The table below collects the calculated density, bulk modulus and shear modulus of 8 crystals of four elements, obtained with Stillinger-Weber in LAMMPS.

| crystal | structure | density (g/cm³) | bulk modulus (GPa) | shear modulus (GPa) |
|---|---|---|---|---|
| Zn3CdSe2S2 | Fmm2 | 4.881 | 76.92 | 35.86 |
| ZnCd2Se2S | I-4m2 | 5.313 | 59.93 | 33.00 |
| Cd6Te2SeS3 | Cm | 5.436 | 52.21 | 29.65 |
| Zn3CdTeSe3 | R3m | 5.497 | 65.19 | 30.65 |
| Zn3Cd2TeSe4 | Imm2 | 5.575 | 61.16 | 28.17 |
| Zn2Cd2TeSe3 | Pmm2 | 5.628 | 59.79 | 29.26 |
| ZnCdHg2Te4 | I-42m | 6.986 | 44.88 | 17.16 |
| Hg5TeSe2S2 | R3m | 8.076 | 53.91 | 18.13 |

With 76.92 GPa, Zn3CdSe2S2 has the highest bulk modulus in the table, and ZnCdHg2Te4 has the lowest, at 44.88 GPa. As a rule, the shear modulus tends to be higher where the bulk modulus is higher. Against this tendency, Zn3Cd2TeSe4 has a higher bulk modulus than Cd6Te2SeS3 (61.16 GPa against 52.21 GPa) but a lower shear modulus (28.17 GPa against 29.65 GPa).